Results for crystals with the cubic perovskite structure that contain oxygen: density of states near the Fermi level, maximum atomic spin moment and degree of spin polarisation near the Fermi level

The table gives density of states near the Fermi level, maximum atomic spin moment and degree of spin polarisation near the Fermi level of 7 crystals with the cubic perovskite structure that contain oxygen. These are calculated values, obtained with PBE in SIESTA 5.4.2.

<table>
<tr><th>crystal</th><th>DOS within 0.2 eV of the Fermi level (states/eV per atom)</th><th>max. spin moment of an atom (μB)</th><th>degree of spin polarisation (%)</th></tr>
<tr><td>RuBiO3</td><td>0.7</td><td>0.8</td><td>46.85</td></tr>
<tr><td>SrCoO3</td><td>0.7</td><td>1.9</td><td>73.57</td></tr>
<tr><td>TiBiO3</td><td>0.5</td><td>0.1</td><td>4.58</td></tr>
<tr><td>BiFeO3</td><td>0.5</td><td>2.8</td><td>52.90</td></tr>
<tr><td>BaMnO3</td><td>0.4</td><td>2.8</td><td>93.24</td></tr>
<tr><td>LaFeO3</td><td>0.4</td><td>3.0</td><td>51.25</td></tr>
<tr><td>CaFeO3</td><td>0.2</td><td>2.8</td><td>27.04</td></tr>
</table>

The maximum atomic spin moment ranges from 0.1 μB for TiBiO3 to 3.0 μB for LaFeO3. In most cases, a larger maximum atomic spin moment goes with a lower density of states near the Fermi level. The trend fails for SrCoO3 and TiBiO3. Of the two, SrCoO3 has the larger maximum atomic spin moment, at 1.9 μB against 0.1 μB. Yet its density of states near the Fermi level of 0.7 states/eV per atom is higher than the 0.5 states/eV per atom of TiBiO3. For crystals that contain iron (3 of them), the average maximum atomic spin moment is 2.9 μB. For the others it is 1.4 μB.